**The maximum gap near the Fermi level and maximum shift of a host atom of point defects in crystals that contain aluminium**

The values in the table come from PBEsol calculations in GPAW 26.7.0 and give the maximum gap near the Fermi level and maximum shift of a host atom of 11 point defects in crystals that contain aluminium.

| crystal | crystal structure | defect | max. gap near the Fermi level (eV) | max. shift of a host atom (Å) |
|---|---|---|---|---|
| AlInP2 | P-4m2 | P-on-Al antisite, cell of 32 atoms | 0.6 | 0.0 |
| NbAlO4 | I-4m2 | Nb-on-Al antisite, cell of 30 atoms | 2.4 | 0.1 |
| AlInCu2O4 | P-3m1 | Al-on-Cu antisite, cell of 32 atoms | 0.4 | 0.2 |
| AlGaAg2Se4 | I-4 | Ag-on-Ga antisite, cell of 32 atoms | 0.6 | 0.2 |
| AlGa4As5 | R3m | Al-on-Ga antisite (site 3 of 4), cell of 40 atoms | 0.6 | 0.0 |
| AlGaCu2Se4 | I-4 | Se vacancy, cell of 31 atoms | 0.7 | 0.7 |
| Al6SbAs4P | C222 | H interstitial, cell of 25 atoms | 1.3 | 0.4 |
| Al3InP4 | P-43m | P vacancy, cell of 31 atoms | 1.1 | 0.8 |
| ScAl2GaSe6 | R3 | Ga-on-Al antisite (site 1 of 2), cell of 40 atoms | 0.6 | 0.1 |
| AlAs | wurtzite | Al interstitial, cell of 37 atoms | 0.8 | 0.1 |
| Al2Se3 | R3 | Se interstitial, cell of 31 atoms | 0.6 | 1.8 |

We find no clear connection between the maximum shift of a host atom and the maximum gap near the Fermi level of these crystals. The Nb-on-Al antisite in NbAlO4 has the largest maximum gap near the Fermi level in the table, 2.4 eV, and the Al-on-Cu antisite in AlInCu2O4 has the smallest, 0.4 eV.